### Minimum direct gaps of crystals with the wurtzite structure

Below are minimum direct gaps of 8 crystals with the wurtzite structure. None of the values is measured. They were computed in VASP with HSEsol. Before these calculations, each structure was relaxed with r2SCAN. The mean atomic mass is not a calculated result. It follows from the formula.

```
crystal  minimum direct gap (eV)  mean atomic mass (u)
HgS                        0.335                116.33
SiSn                       0.703                 73.40
CdS                        2.061                 72.23
InN                        0.631                 64.41
ZnS                        3.311                 48.72
GeC                        3.965                 42.32
AlP                        3.179                 28.98
MgS                        4.420                 28.18
```

At the top of the minimum direct gap range is MgS, with 4.420 eV. At the bottom is HgS, with 0.335 eV. The trend is negative. A higher mean atomic mass usually comes with a smaller minimum direct gap. SiSn goes against this trend. Its mean atomic mass is higher than that of InN, 73.40 u against 64.41 u. Yet its minimum direct gap is larger, 0.703 eV against 0.631 eV. Along ZnS 3.311 eV, CdS 2.061 eV, HgS 0.335 eV, one element moves down a group. The minimum direct gap goes down without a break.